## Elastic constant C44 and effective hole mass of crystals that contain arsenic

The rows hold 16 crystals that contain arsenic. Their elastic constant C44 and effective hole mass are calculated values, obtained with PBEsol in the unnamed plane-wave code.

```
crystal	structure	C44 (GPa)	hole mass (mₑ)
ZrTiCo2As2	P-4m2	89	1.1
Sn2As2O7	Fd-3m	61	2.9
Al3AsP2	P-4m2	56	0.3
Al4SbAsP2	I-42m	50	0.3
CdSiAs2	I-42d	44	0.1
AlInAs2	I-42d	43	0.2
CaMg2As2	P-3m1	42	0.2
AlIn4As3P2	I-4m2	41	0.1
Al3Ga2As5	R3m	36	0.2
Al6SbAs5	P3m1	33	0.3
Al2InAs2P	P3m1	32	0.2
Al3SbAs2	P3m1	31	0.2
Al6SbAs4P	P3m1	29	0.3
Al7Sb6As	R3m	26	0.2
Al4CdAs4Te	R3m	25	0.3
Sc3AgAs2Se2	P-4m2	8	0.9
```

The elastic constant C44 of ZrTiCo2As2 is the highest here, at 89 GPa. That of Sc3AgAs2Se2 is the lowest, at 8 GPa. Effective hole mass and elastic constant C44 show no clear relation in this table. Not every crystal here is known to be makeable. Calculations of this kind cannot tell, and some exist only on paper.